### Point defects in crystals that contain tungsten: calculated distance to the site's neighbours, density of states near the Fermi level and change in volume per atom

The table that follows reports the distance to the site's neighbours, density of states near the Fermi level and change in volume per atom of 15 point defects in crystals that contain tungsten, each calculated with PBEsol in the unnamed code.

| crystal | crystal structure | defect | mean distance to neighbours (Å) | DOS within 0.4 eV of the Fermi level (states/eV per atom) | change in volume (%) |
|---|---|---|---|---|---|
| TaW2Mo2C5 | P3m1 | 25% Mn | 2.05 | 0.345 | −2.2 |
| Ir3W | P6_3/mmc | Co-doped, cell of 24 atoms | 2.69 | 0.584 | −1.0 |
| W2Si3Ge | Cmmm | V-doped, cell of 24 atoms | 2.57 | 0.207 | −0.7 |
| NbAl6W | P4/mmm | 8.33% Zn | 2.76 | 0.329 | −0.7 |
| TaW7N8 | Pm | Ti-doped, cell of 32 atoms | 2.17 | 0.437 | −0.5 |
| WB3 | R-3m | C-doped, cell of 32 atoms | 1.66 | 0.126 | −0.5 |
| RuWO5 | Amm2 | 20% N, +0.75% biaxial strain in the (100) plane | 1.88 | 0.416 | 0.2 |
| W3Si4Ge2 | C2/m | 6.25% Ga | 2.66 | 0.196 | 0.4 |
| WMo | C2/m | Ta-doped, cell of 24 atoms | 2.74 | 0.542 | 0.4 |
| W3Mo2 | Fmmm | 8.33% Nb | 2.74 | 0.554 | 0.5 |
| WSi2 | I4/mmm | Rh-doped, cell of 48 atoms | 2.61 | 0.268 | 0.6 |
| HfWO5 | Pm | 5% N | 2.06 | 0.133 | 1.1 |
| W | bcc | 3.12% La | 2.78 | 0.484 | 1.4 |
| WMo2 | C2/m | 6.25% Pb | 2.81 | 0.576 | 1.8 |
| TiTaW2 | P2/m | 25% Bi | 3.01 | 0.791 | 6.0 |

Of all the entries, TiTaW2 with 25% Bi reaches the largest distance to the site's neighbours, 3.01 Å, whereas C-doped WB3 shows the smallest, 1.66 Å. In general, the density of states near the Fermi level is higher where the distance to the site's neighbours is larger, although the trend is not strict. An exception is W3Si4Ge2 with 6.25% Ga: its distance to the site's neighbours is larger than that of RuWO5 with 20% N (2.66 Å against 1.88 Å), yet its density of states near the Fermi level is lower (0.196 states/eV per atom against 0.416 states/eV per atom). Co-doped Ir3W and W3Si4Ge2 with 6.25% Ga have nearly the same distance to the site's neighbours (2.69 Å and 2.66 Å), but their density of states near the Fermi level differs clearly, at 0.584 states/eV per atom and 0.196 states/eV per atom.